# Point defects in crystals that contain silicon: calculated maximum gap near the Fermi level and outward shift of the neighbours

This table holds the maximum gap near the Fermi level and outward shift of the neighbours that I calculated for 16 point defects in crystals that contain silicon. The calculations were done with r2SCAN in GPAW 26.7.0.

<table>
<tr><th>crystal</th><th>crystal structure</th><th>defect</th><th>max. gap near the Fermi level (eV)</th><th>mean outward shift of neighbours (Å)</th></tr>
<tr><td>Si3GeO8</td><td>C2</td><td>Ge-on-Si antisite (site 1 of 2), cell of 24 atoms</td><td>5.142</td><td>0.12</td></tr>
<tr><td>SiO2</td><td>P4_12_12</td><td>Si vacancy, cell of 23 atoms</td><td>3.801</td><td>−0.24</td></tr>
<tr><td>HfSiSn2O8</td><td>Immm</td><td>Hf-on-Sn antisite, cell of 24 atoms</td><td>3.190</td><td>0.02</td></tr>
<tr><td>Si2GeSnO8</td><td>Cmm2</td><td>Si vacancy (site 1 of 2), cell of 23 atoms</td><td>3.186</td><td>0.13</td></tr>
<tr><td>SiGe5N8</td><td>Pm</td><td>Si-on-Ge antisite (site 5 of 5), cell of 28 atoms</td><td>3.103</td><td>−0.08</td></tr>
<tr><td>SiGe3O8</td><td>Immm</td><td>O vacancy (site 2 of 3), cell of 35 atoms</td><td>3.012</td><td>−0.17</td></tr>
<tr><td>Ge2SiN4</td><td>spinel</td><td>Si-on-Ge antisite, cell of 28 atoms</td><td>2.194</td><td>−0.06</td></tr>
<tr><td>GeSiC2</td><td>P-4m2</td><td>C vacancy (next to 4 Ge), cell of 31 atoms</td><td>1.158</td><td>0.00</td></tr>
<tr><td>SiC</td><td>P6_3mc</td><td>Si vacancy (site 2 of 2), cell of 31 atoms</td><td>0.942</td><td>0.27</td></tr>
<tr><td>SiGe2</td><td>Pmn2_1</td><td>Si-on-Ge antisite (next to 4 Ge), cell of 24 atoms</td><td>0.836</td><td>−0.04</td></tr>
<tr><td>SiGe</td><td>zinc blende</td><td>Si-on-Ge antisite, cell of 54 atoms</td><td>0.779</td><td>−0.03</td></tr>
<tr><td>Si7Ge</td><td>P-43m</td><td>Ge-on-Si antisite (next to 1 Ge and 3 Si), cell of 32 atoms</td><td>0.597</td><td>0.04</td></tr>
<tr><td>Si5GeSn2</td><td>P-42m</td><td>Sn-on-Ge antisite, cell of 32 atoms</td><td>0.592</td><td>0.14</td></tr>
<tr><td>SiGeSnN4</td><td>Imma</td><td>Sn vacancy, cell of 27 atoms</td><td>0.493</td><td>0.20</td></tr>
<tr><td>SiGe3</td><td>P3m1</td><td>Si-on-Ge antisite (site 3 of 9), cell of 36 atoms</td><td>0.358</td><td>−0.04</td></tr>
<tr><td>SiGe7</td><td>P3m1</td><td>Si-on-Ge antisite (site 7 of 7), cell of 32 atoms</td><td>0.339</td><td>−0.03</td></tr>
</table>

No clear connection between the outward shift of the neighbours and the maximum gap near the Fermi level shows up in these results. For the 4 crystals that contain tin, the outward shift of the neighbours averages 0.12 Å. For all other crystals in the table it averages −0.02 Å.